For this report, 13 crystals that contain magnesium were studied. Their volume per atom and formation energy, as calculated with PBE in VASP, are shown in the table.

| crystal | structure | volume per atom (Å³) | formation energy (eV/atom) |
|---|---|---|---|
| Mg2GeSnO6 | R3 | 10.7 | -2.070 |
| Mg2CdO3 | Immm | 11.1 | -2.080 |
| Mg2HgO3 | Immm | 11.6 | -1.742 |
| MgTi2O5 | Cmcm | 11.6 | -3.027 |
| BaNa2MgP2O8 | P-3 | 12.5 | -2.592 |
| MgIn2N2 | R-3m | 15.0 | -0.169 |
| MgCd4O5 | R3m | 16.1 | -1.298 |
| Mg6CuS7 | R-3m | 17.4 | -1.191 |
| Mg2MnIn | Heusler | 20.1 | 0.149 |
| Li3Mg2 | C2/m | 20.7 | -0.038 |
| MgHg | R-3m | 22.8 | -0.169 |
| Nd5Tb3Mg2Ni2 | F-43m | 27.9 | -0.181 |
| Mg4AgBi2Sb3 | Pm | 29.3 | -0.093 |

Among these crystals, the formation energy is highest for Mg2MnIn (0.149 eV/atom) and lowest for MgTi2O5 (-3.027 eV/atom). Crystals with a higher formation energy mostly have a larger volume per atom as well, although this is a tendency and not a strict rule. Mg2MnIn and Nd5Tb3Mg2Ni2 go against this tendency. Mg2MnIn has the higher formation energy of the two (0.149 eV/atom against -0.181 eV/atom), but its volume per atom (20.1 Å³) is smaller than that of Nd5Tb3Mg2Ni2 (27.9 Å³). For the crystals that contain oxygen, 6 in total, the mean formation energy is -2.135 eV/atom. For the rest it is -0.242 eV/atom. Calculations of this kind say nothing about whether all of these crystals can be made, and a few of them are known only on paper.